For 8 crystals of space group I4/mmm, the lattice thermal conductivity at 300 K, mean nearest-neighbour distance and lattice parameter c were computed with PET-MAD-S 1.6. The program used was UPET 0.3.1. The table summarises the results.

```
crystal  lattice thermal conductivity at 300 K (W/(m K))  mean nearest-neighbour distance (Å)    c (Å)
Sr2TiO4                                                6                                 2.11  12.6088
Ti2N2O                                                24                                 1.89  10.0417
Zr2N2O                                                21                                 2.04  11.0940
Hf2N2O                                                18                                 2.03  10.8942
Ba2SnO4                                                6                                 2.23  13.2837
Ca2ZnN2                                               10                                 2.05  12.5211
Li2CN2                                                14                                 1.56   8.6773
Sr2ZnN2                                                6                                 2.11  12.7626
```

In the series Ti2N2O 24 W/(m K), Zr2N2O 21 W/(m K), Hf2N2O 18 W/(m K), a single element is replaced by the next one down its group, and each replacement lowers the lattice thermal conductivity at 300 K. In most cases, a crystal whose lattice thermal conductivity at 300 K is higher has a mean nearest-neighbour distance that is smaller. The trend does not hold for Zr2N2O and Li2CN2. Although the lattice thermal conductivity at 300 K of Zr2N2O is higher (21 W/(m K) compared with 14 W/(m K)), its mean nearest-neighbour distance of 2.04 Å is larger than the 1.56 Å of Li2CN2.